Below are the band gap and mean nearest-neighbour distance of 10 single layers. All values come from BLYP calculations run in SIESTA 5.4.2.

| crystal | band gap (eV) | mean nearest-neighbour distance (Å) |
|---|---|---|
| InF2 | 0.0 | 2.3875 |
| TiClO | 0.0 | 2.1733 |
| VCl3 | 0.0 | 2.4295 |
| AgF2 | 0.0 | 2.1375 |
| LiF2 | 0.0 | 2.0115 |
| Cu2SO4 | 2.1 | 1.6349 |
| CrClO | 0.7 | 2.1298 |
| Au2SO4 | 1.6 | 1.7010 |
| FeClO | 0.0 | 2.1498 |
| CuF2 | 0.6 | 1.9509 |

At 2.4295 Å, the mean nearest-neighbour distance of VCl3 is the largest in the table. The smallest is that of Cu2SO4, at 1.6349 Å. The mean nearest-neighbour distance and the band gap tend to move in opposite directions: a larger mean nearest-neighbour distance usually goes with a smaller band gap. Compare CrClO and LiF2: the mean nearest-neighbour distance is 2.1298 Å for CrClO and 2.0115 Å for LiF2, while the band gap is 0.7 eV and 0.0 eV. So the crystal with the larger mean nearest-neighbour distance here has the larger band gap.